For 6 crystals of space group I4/mcm that contain tellurium, the band gaps were calculated with WC, using FLEUR, and the results are collected in the following table. Relaxation of the crystal structures was carried out in advance with r2SCAN. The column of mean atomic mass is obtained from the formula of each crystal rather than from the calculations.

```
crystal  band gap (eV)  mean atomic mass (u)
YTlTe2            1.08                   137
AlTlTe2           0.56                   122
InTlTe2           0.53                   144
GaInTe2           0.00                   110
GaTlTe2           0.48                   132
InTe              0.00                   121
```

In general, the mean atomic mass increases with the band gap, although the correspondence is not strict. One departure concerns YTlTe2 and InTlTe2. With a band gap of 1.08 eV, YTlTe2 exceeds InTlTe2 (0.53 eV), while its mean atomic mass, at 137 u, is lower than that of InTlTe2, at 144 u.